## Results for crystals that contain tellurium: Poisson's ratio and density

Below are Poisson's ratio and density for 15 crystals that contain tellurium, as obtained from calculations with PET-OMAD-S+D3(BJ) in UPET.

```
crystal,structure,Poisson's ratio,density (g/cm³)
Mg2Cd2TeS3,R3m,0.3734,4.1
Zn3TeSe2,P6_3mc,0.3180,5.7
In4GeSb2Te,I-42m,0.3379,5.8
Zn2Cd2Te3Se,C2,0.3460,6.0
ZnCdTe2,P3m1,0.3372,6.0
Zn3Cd2HgTe3Se3,P31m,0.3704,6.3
As2Te2Se,R-3m,0.3013,6.7
W2Mo2TeS7,P3m1,0.2400,7.4
ZnHg2Te3,Imm2,0.3730,7.6
MoTeSe,Cm,0.2431,8.0
MoTeSe,P6_3mc,0.2538,8.1
WMoTeSe2S,Pm,0.2333,8.5
WMoTe2S2,P-6m2,0.2392,8.6
W2Mo2TeSe7,Pm,0.2302,8.9
WMoTe3S,Pmn2_1,0.2304,8.9
```

Mg2Cd2TeS3 has the highest Poisson's ratio, at 0.3734. W2Mo2TeSe7 has the lowest, at 0.2302. A higher density mostly goes with a lower Poisson's ratio in this table. ZnHg2Te3 and Zn3TeSe2 do not follow this tendency. ZnHg2Te3 has the higher density (7.6 g/cm³ against 5.7 g/cm³), but its Poisson's ratio is higher (0.3730 against 0.3180). Averaged over the 7 entries that contain molybdenum, the Poisson's ratio is 0.2386, compared with 0.3447 for the rest.